# Results for crystals that contain iodine: band gap, formation energy and mean nearest-neighbour distance

Below are calculated values for 11 crystals that contain iodine. The table gives the band gap, formation energy and mean nearest-neighbour distance, computed with PBE+D3(BJ) in GPAW 26.7.0. These calculations do not show whether all of these crystals can be made. Some exist only on paper.

```
crystal    structure  band gap (eV)  formation energy (eV/atom)  mean nearest-neighbour distance (Å)
BiTeI           P3m1            1.1                      -0.502                                3.117
CdI2          P6_3mc            2.2                      -0.879                                2.997
SbAs2PI2       P-6m2            0.0                       0.137                                2.908
TaSbAs2I2      P-6m2            0.0                      -0.088                                2.890
CaZnAsI         P3m1            0.0                      -0.745                                2.692
ZrPI            P3m1            1.4                      -0.971                                2.692
HfSnP2I2          Pm            0.0                      -0.491                                2.686
TaMoAs2I2         Cm            0.0                      -0.180                                2.629
MoAsI            R3m            0.0                      -0.078                                2.624
LiAlI4        I4_1md            1.2                      -1.041                                2.564
Zn4P2IBr        P3m1            0.1                      -0.375                                2.386
```

Crystals with a higher formation energy mostly have a smaller band gap. Zn4P2IBr and CaZnAsI break the tendency. With -0.375 eV/atom, Zn4P2IBr has a higher formation energy than CaZnAsI, which has -0.745 eV/atom. Yet the band gap of Zn4P2IBr, 0.1 eV, is larger than that of CaZnAsI, 0.0 eV. Likewise, CdI2 and LiAlI4 run against the tendency. For CdI2, the formation energy is -0.879 eV/atom and the band gap is 2.2 eV. For LiAlI4, the values are -1.041 eV/atom and 1.2 eV. So CdI2 has the higher formation energy but the larger band gap.